### Substitution energy and gap between filled and empty levels for a set of rubidium-doped crystals

The substitution energy and gap between filled and empty levels of 12 rubidium-doped crystals were obtained from PBEsol calculations run in VASP 6.6.1, and the results are tabulated here.

| crystal | crystal structure | defect | substitution energy (eV) | gap between filled and empty levels (eV) |
|---|---|---|---|---|
| KBrO4 | I4_1/a | Rb-doped, cell of 24 atoms | 0.00 | 3.1 |
| BaZrO3 | cubic perovskite | Rb-doped, cell of 40 atoms | 4.25 | 0.0 |
| SrMgSe2 | R-3m | Rb-doped, −1.5% biaxial strain in the (0001) plane, cell of 28 atoms | 3.25 | 0.0 |
| K4HgP2 | R-3m | Rb-doped, cell of 28 atoms | 0.06 | 1.0 |
| Cs2LiIrC6N6 | Fm-3m | Rb-doped, cell of 32 atoms | 0.32 | 5.2 |
| KNaMg2F6 | P4/mmm | Rb-doped, cell of 40 atoms | 0.16 | 6.5 |
| Li2O | Pnma | Rb-doped, cell of 48 atoms | 3.74 | 4.7 |
| K3TaO8 | I-42m | Rb-doped, cell of 24 atoms | 0.05 | 3.2 |
| CrAgSe2 | R3m | Rb-doped, cell of 28 atoms | -1.13 | 0.3 |
| BaSi2 | P4_332 | Rb-doped, cell of 24 atoms | 1.48 | 0.0 |
| CsCl | rock salt | Rb-doped, cell of 32 atoms | 0.10 | 4.9 |
| KSb | P2_1/c | Rb-doped, cell of 32 atoms | 0.03 | 0.7 |

The substitution energy and the gap between filled and empty levels appeared unrelated across the table.

Energies of the defects, all neutral, were given for atoms exchanged with the pure elements.